## Density and Poisson's ratio of crystals that contain aluminium

Below are 8 crystals that contain aluminium with their density and Poisson's ratio. Each value was calculated in VASP with SG4.

| crystal | density (g/cm³) | Poisson's ratio |
|---|---|---|
| AlCuTe2 (Pmn2_1) | 5.343 | 0.3246 |
| Mg2Al3GaO8 (R-3m) | 3.995 | 0.2879 |
| AlTlAsP (R3m) | 5.669 | 0.2921 |
| Al2RhRu (P4/mmm) | 8.156 | 0.2629 |
| AlInO2 (I4mm) | 4.815 | 0.3570 |
| MgAl2O4 (spinel) | 3.562 | 0.2821 |
| MgAlGaO4 (Imma) | 4.408 | 0.2944 |
| Mg2AlGa3O8 (R-3m) | 4.802 | 0.3022 |

The highest density belongs to Al2RhRu (8.156 g/cm³). The lowest density belongs to MgAl2O4 (3.562 g/cm³). In this table, the density says little about the Poisson's ratio. For the 5 crystals that contain oxygen, the density averages 4.316 g/cm³. For the remaining crystals it averages 6.389 g/cm³.

These calculations do not show whether all of these crystals can be made. Some exist only on paper.